We calculated maximum atomic spin moment and gap between filled and empty levels for 14 point defects in crystals that contain oxygen. The method was PBE+D3, and the program was VASP. Before these calculations, the structures had been relaxed with PBEsol.

| crystal | crystal structure | defect | max. spin moment of an atom (μB) | gap between filled and empty levels (eV) |
|---|---|---|---|---|
| SiO2 | C222_1 | Ga-doped, cell of 36 atoms | 0.15 | 0.00 |
| Ga2O3 | R-3c | Ga vacancy, cell of 39 atoms | 0.38 | 0.00 |
| ZnO | wurtzite | N-doped, cell of 36 atoms | 0.24 | 0.00 |
| KCu3O2 | R-3m | Cu vacancy, cell of 23 atoms | 0.12 | 0.00 |
| ZnIn4CdO8 | F-43m | In vacancy, cell of 27 atoms | 0.41 | 0.00 |
| ZnCdO2 | R3m | Cd vacancy, cell of 27 atoms | 0.26 | 0.00 |
| Al4SnO8 | C2/m | Al vacancy (4-fold site), cell of 38 atoms | 0.45 | 0.09 |
| Si2N2O | Cmc2_1 | Si vacancy, cell of 29 atoms | 0.61 | 0.19 |
| Ba2CuClO2 | R-3m | Cl vacancy, cell of 23 atoms | 0.01 | 0.25 |
| Si2GeO6 | C2 | Ge vacancy, cell of 35 atoms | 0.74 | 0.33 |
| CdSeO3 | Pnma | 4.17% N | 0.46 | 0.62 |
| Si3GeO8 | C2 | Si vacancy (site 2 of 2), cell of 47 atoms | 0.74 | 0.67 |
| CdSO4 | Pmn2_1 | N-doped, cell of 24 atoms | 0.53 | 0.68 |
| SiGeO4 | P2_1 | Ge vacancy, cell of 23 atoms | 0.79 | 1.15 |

The maximum atomic spin moment and the gap between filled and empty levels tend to rise together. The In vacancy in ZnIn4CdO8 and the Cl vacancy in Ba2CuClO2 go against the tendency. The maximum atomic spin moment is larger for the In vacancy in ZnIn4CdO8, at 0.41 μB against 0.01 μB. Its gap between filled and empty levels is still smaller, at 0.00 eV against 0.25 eV. The mean gap between filled and empty levels is 0.72 eV among the 3 crystals that contain germanium. It is 0.17 eV among the others.